This memo covers 6 crystals of two elements. Their mean nearest-neighbour distance, Poisson's ratio, bulk modulus and Young's modulus come from r2SCAN+rVV10 calculations run in the unnamed plane-wave code and are given in the table that follows.

```
crystal	mean nearest-neighbour distance (Å)	Poisson's ratio	bulk modulus (GPa)	Young's modulus (GPa)
FeIr3 (Cu3Au type)	2.686	0.2802	320.56	422.67
AlN (P-6m2)	1.806	0.2848	108.03	139.48
LaPd5 (P6/mmm)	2.742	0.3494	147.07	132.88
Mg3Cd (Cu3Au type)	3.114	0.3234	44.99	47.67
NiCl2 (R-3m)	2.389	0.2591	31.70	45.81
HfTe5 (Cmcm)	2.879	0.2921	25.08	31.28
```

The table shows a positive tendency between mean nearest-neighbour distance and Poisson's ratio. A larger mean nearest-neighbour distance mostly comes with a higher Poisson's ratio. FeIr3 and AlN go against this tendency. The mean nearest-neighbour distance of FeIr3 (2.686 Å) is larger than that of AlN (1.806 Å), yet its Poisson's ratio (0.2802) is lower than the Poisson's ratio of AlN (0.2848). The largest mean nearest-neighbour distance in the table belongs to Mg3Cd, and the smallest mean nearest-neighbour distance belongs to AlN.